On the band gap and density of crystals that contain chlorine

The 15 crystals that contain chlorine in the following table are characterised by their band gap and density, each value being the result of a calculation with PBE in VASP 6.6.1.

```
crystal              structure  band gap (eV)  density (g/cm³)
CsLiCl2                 P4/nmm           5.04            2.969
KNaCl2                   P-3m1           4.91            2.009
K2BrCl                    R-3m           4.46            2.293
CsLaCl4                   R-3m           4.02            3.298
CsKTeCl6                 F-43m           2.68            2.847
SrCaNCl                    R3m           2.14            3.434
TlCdCl3       cubic perovskite           1.82            4.842
LiAg4Cl5                  C2/m           1.37            4.818
Cd4Sb6ICl                   C2           0.75            5.374
Na4MgTe2Cl2             I4/mmm           0.73            3.105
CuAuCl2                   P3m1           0.26            6.181
CrBrCl                  P4/nmm           0.00            4.035
CuAu2Br2Cl                P3m1           0.00            8.270
Cd4IN6Cl                    C2           0.00            6.200
Sr2Zr2As3Cl3              Amm2           0.00            4.211
```

The highest density in the table belongs to CuAu2Br2Cl and the lowest to KNaCl2, the two values being 8.270 g/cm³ and 2.009 g/cm³. A tendency can be seen between the two properties, in that a higher density usually comes with a smaller band gap. The tendency does not hold everywhere. Compared with CrBrCl, Cd4Sb6ICl has the higher density (5.374 g/cm³ against 4.035 g/cm³) but a band gap that is larger, 0.75 eV against 0.00 eV. Averaged over the 3 crystals that contain potassium, the density comes to 2.383 g/cm³, compared with 4.728 g/cm³ for the remainder.